## Calculated band gap and mean nearest-neighbour distance of sheets that contain oxygen

For 17 sheets that contain oxygen, the band gap and mean nearest-neighbour distance were calculated with r2SCAN in VASP. The results are given in the following table.

```json
[
  {"crystal": "CuSnO2", "band gap (eV)": 0.000, "mean nearest-neighbour distance (Å)": 2.000},
  {"crystal": "IrO2", "band gap (eV)": 0.000, "mean nearest-neighbour distance (Å)": 2.020},
  {"crystal": "In2O", "band gap (eV)": 0.000, "mean nearest-neighbour distance (Å)": 2.419},
  {"crystal": "K2O", "band gap (eV)": 0.745, "mean nearest-neighbour distance (Å)": 2.630},
  {"crystal": "Cd2SbPO6", "band gap (eV)": 0.780, "mean nearest-neighbour distance (Å)": 1.852},
  {"crystal": "NbIBrO", "band gap (eV)": 1.165, "mean nearest-neighbour distance (Å)": 2.296},
  {"crystal": "NbGaSe2O2", "band gap (eV)": 1.309, "mean nearest-neighbour distance (Å)": 2.082},
  {"crystal": "CdSn3O4", "band gap (eV)": 1.725, "mean nearest-neighbour distance (Å)": 2.164},
  {"crystal": "CdSnO2", "band gap (eV)": 1.814, "mean nearest-neighbour distance (Å)": 2.202},
  {"crystal": "CdPO3", "band gap (eV)": 2.010, "mean nearest-neighbour distance (Å)": 1.709},
  {"crystal": "Bi3SbS4O2", "band gap (eV)": 2.183, "mean nearest-neighbour distance (Å)": 2.346},
  {"crystal": "Ta2MoO8", "band gap (eV)": 2.223, "mean nearest-neighbour distance (Å)": 1.812},
  {"crystal": "Bi2S2O", "band gap (eV)": 2.294, "mean nearest-neighbour distance (Å)": 2.380},
  {"crystal": "CdPb5O6", "band gap (eV)": 2.597, "mean nearest-neighbour distance (Å)": 2.251},
  {"crystal": "BiBrO", "band gap (eV)": 2.846, "mean nearest-neighbour distance (Å)": 2.617},
  {"crystal": "HfGeO3", "band gap (eV)": 3.250, "mean nearest-neighbour distance (Å)": 2.005},
  {"crystal": "ZrO2", "band gap (eV)": 4.957, "mean nearest-neighbour distance (Å)": 2.115}
]
```

The mean nearest-neighbour distance ranges from 1.709 Å for CdPO3 to 2.630 Å for K2O. From these data, no systematic connection between mean nearest-neighbour distance and band gap can be identified. Despite closely similar values of mean nearest-neighbour distance (2.020 Å for IrO2, 2.005 Å for HfGeO3), the band gap is 0.000 eV for IrO2 and 3.250 eV for HfGeO3.